The table below lists the density and Young's modulus of 18 crystals of space group P2_1/c. All values were calculated with MACE-MPA-0 in MACE.

```json
[
  {"crystal": "IrRuSe4", "density (g/cm³)": 9.202, "Young's modulus (GPa)": 254.7},
  {"crystal": "PdPtSe4", "density (g/cm³)": 8.488, "Young's modulus (GPa)": 72.0},
  {"crystal": "TiIrO4", "density (g/cm³)": 8.337, "Young's modulus (GPa)": 260.9},
  {"crystal": "TaMoO4", "density (g/cm³)": 8.276, "Young's modulus (GPa)": 271.4},
  {"crystal": "HfZn2SnO6", "density (g/cm³)": 7.564, "Young's modulus (GPa)": 215.5},
  {"crystal": "HfNbO4", "density (g/cm³)": 7.404, "Young's modulus (GPa)": 195.3},
  {"crystal": "TaVO4", "density (g/cm³)": 7.098, "Young's modulus (GPa)": 241.5},
  {"crystal": "YTaO4", "density (g/cm³)": 6.856, "Young's modulus (GPa)": 220.6},
  {"crystal": "TaRuS4", "density (g/cm³)": 6.755, "Young's modulus (GPa)": 160.3},
  {"crystal": "NbGaO4", "density (g/cm³)": 6.079, "Young's modulus (GPa)": 221.8},
  {"crystal": "VInSe4", "density (g/cm³)": 5.953, "Young's modulus (GPa)": 64.7},
  {"crystal": "CaLa2ZrO6", "density (g/cm³)": 5.630, "Young's modulus (GPa)": 149.2},
  {"crystal": "SnPTe3", "density (g/cm³)": 5.402, "Young's modulus (GPa)": 23.0},
  {"crystal": "SiSnSe4", "density (g/cm³)": 5.211, "Young's modulus (GPa)": 42.1},
  {"crystal": "YNbO4", "density (g/cm³)": 4.992, "Young's modulus (GPa)": 200.8},
  {"crystal": "Sn2Sb2O7", "density (g/cm³)": 4.448, "Young's modulus (GPa)": 35.0},
  {"crystal": "Sn2As2O7", "density (g/cm³)": 4.253, "Young's modulus (GPa)": 38.8},
  {"crystal": "Ca2GeO4", "density (g/cm³)": 3.446, "Young's modulus (GPa)": 88.8}
]
```

Crystals with a higher Young's modulus generally have a higher density as well, although the relation is not strict. A counterexample is provided by NbGaO4 and PdPtSe4. With a Young's modulus of 221.8 GPa, NbGaO4 exceeds the 72.0 GPa of PdPtSe4 in this respect, yet its density is lower: 6.079 g/cm³, as opposed to 8.488 g/cm³ for PdPtSe4.